Listed below are 9 films with (11-20) faces with their band gap, work function, surface energy and mean nearest-neighbour distance. All values were computed with PBEsol using the unnamed plane-wave code.

| crystal | crystal structure | film | band gap (eV) | work function (eV) | surface energy (J/m²) | mean nearest-neighbour distance (Å) |
|---|---|---|---|---|---|---|
| FeNiCu(11-20) | P3m1 | 3.7 Å | 0.00 | 4.39 | 2.4 | 2.36 |
| Ti2GaC(11-20) | P6_3/mmc | 4.6 Å | 0.00 | 3.71 | 2.6 | 2.19 |
| HfNbCN(11-20) | R3m | 4.8 Å | 0.00 | 3.76 | 3.2 | 2.15 |
| ZrTi2NbN4(11-20) | R3m | 7.7 Å | 0.00 | 3.19 | 2.8 | 2.05 |
| Ni2SbAs(11-20) | P-6m2 | 11.3 Å | 0.00 | 4.79 | 1.1 | 2.41 |
| Hf3N2(11-20) | R-3m | 9.6 Å | 0.00 | 3.22 | 2.7 | 2.16 |
| LiTiO2(11-20) | R-3m | 5.8 Å | 0.00 | 2.91 | 1.8 | 1.93 |
| ThLuAl6(11-20) | P-6m2 | 6.3 Å | 0.00 | 3.87 | 1.5 | 2.80 |
| ThAg2(11-20) | P6/mmm | 12.0 Å | 0.00 | 3.85 | 1.5 | 2.91 |

At the two ends of the range in surface energy stand HfNbCN(11-20), with 3.2 J/m², and Ni2SbAs(11-20), with 1.1 J/m². The mean nearest-neighbour distance and the surface energy broadly move in opposite directions across the table. The trend does not hold for Hf3N2(11-20) against LiTiO2(11-20). Although Hf3N2(11-20) has a larger mean nearest-neighbour distance, 2.16 Å compared with 1.93 Å, its surface energy of 2.7 J/m² is higher than the 1.8 J/m² of LiTiO2(11-20). The 3 crystals that contain nitrogen have a mean surface energy of 2.9 J/m², against 1.8 J/m² for the others.